Density and volume per atom for a set of crystals of four elements

We calculated density and volume per atom for 12 crystals of four elements. The method was r2SCAN0, and the program was the unnamed code. The formula of each crystal fixes its mean atomic mass. The calculations play no part in it.

| crystal | structure | density (g/cm³) | mean atomic mass (u) | volume per atom (Å³) |
|---|---|---|---|---|
| Ca2TiPtO6 | I4/m | 6.2 | 41.9 | 11.17 |
| Sr2TiPtO6 | I4/m | 7.2 | 51.4 | 11.82 |
| LaYV2O8 | I-4 | 5.1 | 38.1 | 12.43 |
| Ca3NbVO8 | Cm | 3.7 | 30.2 | 13.70 |
| Ti2PdPtGe2 | P-4m2 | 8.8 | 90.4 | 17.05 |
| Ga3CuAs2Se2 | P-4m2 | 5.5 | 72.6 | 22.09 |
| Ga3AuAs2Se2 | P-4m2 | 6.4 | 89.2 | 23.31 |
| Al2GaAg3Se6 | C2 | 5.2 | 76.8 | 24.49 |
| Mg2Cd2TeS3 | Cm | 4.0 | 62.2 | 26.03 |
| Zn2GaAgTe4 | I-42m | 5.8 | 102.3 | 29.40 |
| Mg2Cd2Te3S | Cm | 4.6 | 86.0 | 31.07 |
| GaAgHg2Te4 | I-42m | 7.0 | 136.1 | 32.47 |

Where the mean atomic mass is higher, the volume per atom is usually larger too. One exception involves Ti2PdPtGe2 and Mg2Cd2TeS3. Of the two, Ti2PdPtGe2 has the higher mean atomic mass, 90.4 u to 62.2 u. Its volume per atom, at 17.05 Å³, is smaller than the 26.03 Å³ of Mg2Cd2TeS3.

A further exception is Ca2TiPtO6 compared with Ca3NbVO8. The mean atomic mass of Ca2TiPtO6 is higher: 41.9 u versus 30.2 u. Its volume per atom is still smaller: 11.17 Å³ versus 13.70 Å³. For the volume per atom, Ca2TiPtO6 marks the low end of the table and GaAgHg2Te4 the high end. For the 4 crystals that contain oxygen, the mean volume per atom is 12.28 Å³. For the rest it is 25.74 Å³.